The table below lists the change in volume per atom and distance to the site's neighbours of 8 point defects in crystals that contain nitrogen, calculated with PET-OMAD-S in UPET.

| crystal | crystal structure | defect | change in volume (%) | mean distance to neighbours (Å) |
|---|---|---|---|---|
| TiMo3N2 | Imm2 | 6.67% In | 1.9 | 2.318 |
| Zr5C2N3 | R-3m | Cl-doped, cell of 40 atoms | 1.8 | 2.494 |
| YNbN2 | P6_3/mmc | Zr-doped, cell of 32 atoms | 0.9 | 2.278 |
| YSc4N5 | R-3m | 6.67% C | 0.8 | 2.268 |
| MoN | P6_3/mmc | C-doped, cell of 32 atoms | 0.3 | 2.141 |
| ScN | rock salt | 3.7% Hf | 0.1 | 2.203 |
| ZrTiN2 | P-6m2 | 11.1% Ta | −0.7 | 2.176 |
| ScZr2InN4 | R3m | Al-doped, cell of 32 atoms | −2.1 | 2.163 |

In terms of distance to the site's neighbours, the extremes are Cl-doped Zr5C2N3 (2.494 Å) and C-doped MoN (2.141 Å). Sorting the table by distance to the site's neighbours shows the change in volume per atom generally increasing as well, with some exceptions. The tendency does not hold for ZrTiN2 with 11.1% Ta and C-doped MoN. The distance to the site's neighbours is 2.176 Å for ZrTiN2 with 11.1% Ta and 2.141 Å for C-doped MoN, while the change in volume per atom is −0.7 % and 0.3 % respectively, so the change in volume per atom of ZrTiN2 with 11.1% Ta is smaller.